## Table of density, minimum direct gap and volume per atom for crystals of three elements

For 11 crystals of three elements, the density, minimum direct gap and volume per atom were computed with SCAN using VASP, and the results are collected in the following table. Unlike the other columns, the mean atomic mass is obtained directly from the composition.

| crystal | density (g/cm³) | minimum direct gap (eV) | mean atomic mass (u) | volume per atom (Å³) |
|---|---|---|---|---|
| LiTlO2 (I4_1/amd) | 8.5 | 1.664 | 61 | 11.8 |
| ZnCdO2 (P3m1) | 6.2 | 0.330 | 52 | 13.9 |
| LaClO (P4/nmm) | 5.4 | 4.645 | 63 | 19.5 |
| LiSbO3 (R-3) | 5.2 | 3.918 | 35 | 11.2 |
| GaIn2P3 (I-4m2) | 4.6 | 1.155 | 65 | 23.7 |
| ZrSiC2 (P3m1) | 4.5 | 1.119 | 36 | 13.3 |
| Si4GeC5 (P3m1) | 3.8 | 3.411 | 25 | 10.6 |
| ZrSi4C5 (P3m1) | 3.8 | 1.279 | 26 | 11.4 |
| GaAlP2 (R3m) | 3.2 | 2.223 | 40 | 20.3 |
| Rb2TiCl6 (Fm-3m) | 2.9 | 2.468 | 48 | 27.3 |
| Si2N2O (Cmc2_1) | 2.8 | 5.598 | 20 | 11.8 |

Of the crystals listed, Rb2TiCl6 has the largest volume per atom, 27.3 Å³, and Si4GeC5 has the smallest volume per atom, 10.6 Å³. When the crystals are compared in pairs, the one with the higher mean atomic mass usually also has the larger volume per atom.

Compare LiTlO2 and GaAlP2: the mean atomic mass is higher for LiTlO2 (61 u against 40 u), whereas the volume per atom of LiTlO2 is smaller (11.8 Å³ against 20.3 Å³). This does not follow the tendency. For LaClO and Rb2TiCl6, the tendency is not followed either. LaClO is found to have the higher mean atomic mass of the two (63 u and 48 u, respectively), whereas the volume per atom calculated for LaClO (19.5 Å³) is smaller than that calculated for Rb2TiCl6 (27.3 Å³). A mean volume per atom of 11.8 Å³ is obtained for the 4 crystals that contain silicon, compared with 18.2 Å³ for the others.